Computed band gap and electron affinity for films with (110) faces

The table below lists the band gap and electron affinity of 6 films with (110) faces, all calculated with optB88-vdW in SIESTA. The geometries were taken from an earlier relaxation with r2SCAN.

| crystal | crystal structure | film | band gap (eV) | electron affinity (eV) |
|---|---|---|---|---|
| ZnSnSb2(110) | I-42d | 4.4 Å | 0.6 | 4.290 |
| Al4CO4(110) | Cmc2_1 | 9.6 Å | 0.2 | 4.153 |
| InSb(110) | zinc blende | 13.8 Å | 0.5 | 4.068 |
| Ba2MgSO6(110) | Fm-3m | 11.0 Å | 1.2 | 3.523 |
| SiGe(110) | zinc blende | 7.8 Å, H-capped | 1.4 | 3.325 |
| Rb2SiF6(110) | Fm-3m | 11.9 Å | 6.9 | 1.191 |

The band gap and the electron affinity tend to move in opposite directions: where the band gap is larger, the electron affinity is mostly smaller. ZnSnSb2(110) and Al4CO4(110) go against this: ZnSnSb2(110) has the larger band gap of the two (0.6 eV against 0.2 eV), yet its electron affinity is larger (4.290 eV against 4.153 eV). The electron affinity ranges from 1.191 eV for Rb2SiF6(110) up to 4.290 eV for ZnSnSb2(110).